This table holds calculated electron affinity, minimum direct gap and surface energy for 7 films with (100) faces. The method was PBEsol, run in Quantum ESPRESSO 7.5.

```
crystal	crystal structure	film	electron affinity (eV)	minimum direct gap (eV)	surface energy (J/m²)
TiO2(100)	P4_2/mnm	9.2 Å	5.2	2.5	0.8
GeSnO4(100)	Pmn2_1	9.2 Å	6.2	0.5	1.7
Rb2S3(100)	Cmc2_1	3.7 Å	2.8	1.8	0.3
Ga3AsP2(100)	I-4m2	5.8 Å	5.0	0.7	0.9
AlGaO3(100)	C2/m	17.7 Å	3.9	3.3	0.6
GeO2(100)	Pbcn	6.5 Å	6.5	2.1	1.6
Zn5Te4Se(100)	Imm2	4.2 Å	3.0	2.4	0.3
```

On the whole, a crystal with a larger electron affinity also has a higher surface energy. This is a tendency, not a law. Compare TiO2(100) and Ga3AsP2(100). TiO2(100) has the larger electron affinity, 5.2 eV against 5.0 eV. But its surface energy, 0.8 J/m², is lower than the 0.9 J/m² of Ga3AsP2(100). For the 4 crystals that contain oxygen, the surface energy averages 1.2 J/m². For all the others it averages 0.5 J/m².